Minimum optical phonon frequency, density and refractive index of crystals of space group I4_1md

Table entries give the minimum optical phonon frequency, density and refractive index for 10 crystals of space group I4_1md. These values come from PBE calculations carried out in VASP. The mean atomic mass is determined by the formula and does not depend on the calculations.

```
crystal  min. optical phonon at Γ (cm⁻¹)  mean atomic mass (u)  density (g/cm³)  long-wavelength refractive index
SiGeO4                               190                  27.5            5.085                             1.980
Ba2O3                                 44                  64.5            5.423                             2.000
HfSiO4                              -192                  45.1            7.191                             2.079
HfSnO4                                73                  60.2            7.876                             2.145
CaMgHN                                46                  19.8            2.423                             2.450
NaLuSeS                               53                  77.2            5.556                             2.469
TiGeO4                               -35                  30.7            4.981                             2.507
Ga2TeS2                               46                  66.2            4.071                             2.510
B2TeS2                                90                  42.7            4.151                             2.877
NbNO                                  72                  41.0            5.085                             2.969
```

Knowing the mean atomic mass of a crystal in this table says little about its minimum optical phonon frequency. The minimum optical phonon frequency ranges from -192 cm⁻¹ for HfSiO4 to 190 cm⁻¹ for SiGeO4.

Negative entries in the phonon table are to be read as imaginary frequencies. An imaginary frequency means that the structure cannot remain stable in this form.